### Table of maximum gap near the Fermi level and maximum atomic spin moment: silicon vacancies

This table holds the maximum gap near the Fermi level and maximum atomic spin moment of 7 silicon vacancies, calculated with RPBE in SIESTA. I did not relax the structures with the method used for these numbers. They were relaxed with PBE first.

| crystal | crystal structure | defect | max. gap near the Fermi level (eV) | max. spin moment of an atom (μB) |
|---|---|---|---|---|
| HfSiC2 | R3m | Si vacancy, cell of 27 atoms | 0.557 | 0.34 |
| HfSi2SnO8 | I-4m2 | Si vacancy (site 1 of 2), cell of 35 atoms | 1.769 | 0.86 |
| Si3Ge3N8 | R3 | Si vacancy, cell of 27 atoms | 1.862 | 0.72 |
| Si2GeN4 | Pm | Si vacancy (site 2 of 4), cell of 27 atoms | 2.582 | 0.86 |
| Si5GeN8 | I-4 | Si vacancy (site 1 of 2), cell of 27 atoms | 2.896 | 0.62 |
| LuTaSi2O8 | I-4 | Si vacancy (site 1 of 2), cell of 23 atoms | 2.908 | 0.69 |
| Si3N4 | P31c | Si vacancy (site 2 of 2), cell of 27 atoms | 2.936 | 0.43 |

There is no clear tendency linking maximum gap near the Fermi level and maximum atomic spin moment among these entries.